Calculated electron–phonon coupling constant, phonon-limited resistivity at 300 K, lattice parameter c and formation energy for crystals of space group C2

Listed are 7 crystals of space group C2 with their electron–phonon coupling constant, phonon-limited resistivity at 300 K, lattice parameter c and formation energy, all calculated with PBEsol as implemented in the unnamed plane-wave code.

```
crystal,electron–phonon coupling λ,resistivity from phonons at 300 K (μΩ cm),c (Å),formation energy (eV/atom)
Ag5Sn,0.304,9.1,5.612,-0.037
ZrTiSi3Ge,0.331,13.6,5.044,-0.605
TiNbSi3Ge,0.187,12.3,4.941,-0.608
Cu5Sn,0.281,7.1,5.053,0.014
Au5Sn,0.438,13.2,5.648,-0.063
TiTaSi3Ge,0.206,12.5,4.934,-0.561
HfTiSi3Ge,0.322,12.6,5.029,-0.579
```

The phonon-limited resistivity at 300 K of ZrTiSi3Ge, 13.6 μΩ cm, is the highest phonon-limited resistivity at 300 K listed, while that of Cu5Sn, 7.1 μΩ cm, is the lowest phonon-limited resistivity at 300 K. A higher phonon-limited resistivity at 300 K generally goes with a larger electron–phonon coupling constant across these crystals. The tendency does not hold for TiNbSi3Ge and Cu5Sn. With a higher phonon-limited resistivity at 300 K (12.3 μΩ cm against 7.1 μΩ cm), TiNbSi3Ge still has a smaller electron–phonon coupling constant (0.187 against 0.281). Averaged over the 4 crystals that contain germanium, the phonon-limited resistivity at 300 K is 12.8 μΩ cm, compared with 9.8 μΩ cm for the rest. Going down the group in Cu5Sn 7.1 μΩ cm, Ag5Sn 9.1 μΩ cm, Au5Sn 13.2 μΩ cm, the phonon-limited resistivity at 300 K grows at every step. Similar phonon-limited resistivities at 300 K (12.5 μΩ cm for TiTaSi3Ge, 12.6 μΩ cm for HfTiSi3Ge) come here with clearly different electron–phonon coupling constants, 0.206 and 0.322.